The density, formation energy and volume per atom in this table were calculated for 8 crystals of space group P3m1 with LDA. The calculations were run in VASP. The mean atomic mass is not a result of the calculations but follows directly from the formula.

| crystal | density (g/cm³) | formation energy (eV/atom) | volume per atom (Å³) | mean atomic mass (u) |
|---|---|---|---|---|
| Hf2Nb3VN6 | 10.38 | -1.6682 | 10.27 | 64.2 |
| WMoSi2C4 | 7.01 | 0.3026 | 11.38 | 48.0 |
| Al2Co2Ni | 6.25 | -0.2796 | 12.24 | 46.1 |
| GaBiN2 | 8.34 | 0.0688 | 15.27 | 76.7 |
| Al3Ga5Sb4AsN3 | 5.33 | -0.0481 | 20.12 | 64.6 |
| Ga3In2BSb6 | 5.84 | 0.1001 | 27.98 | 98.3 |
| Al3In3Sb5N | 5.18 | 0.0843 | 28.01 | 87.4 |
| CdPbSe2 | 6.25 | -0.3620 | 31.74 | 119.4 |

Of all entries, Al3In3Sb5N has the lowest density at 5.18 g/cm³, and Hf2Nb3VN6 the highest at 10.38 g/cm³. Crystals with a larger volume per atom mostly have a lower density. CdPbSe2 goes against this trend. Its volume per atom is larger than that of Al3Ga5Sb4AsN3, 31.74 Å³ against 20.12 Å³. Yet its density is higher, 6.25 g/cm³ against 5.33 g/cm³. The atoms of CdPbSe2 are heavier on average than those of Al3Ga5Sb4AsN3 (119.4 u against 64.6 u). Because density is mean atomic mass over volume per atom, this explains why CdPbSe2 is denser despite its larger volume per atom. The calculations say nothing about whether all of these crystals can be made. A number of them are known only in theory.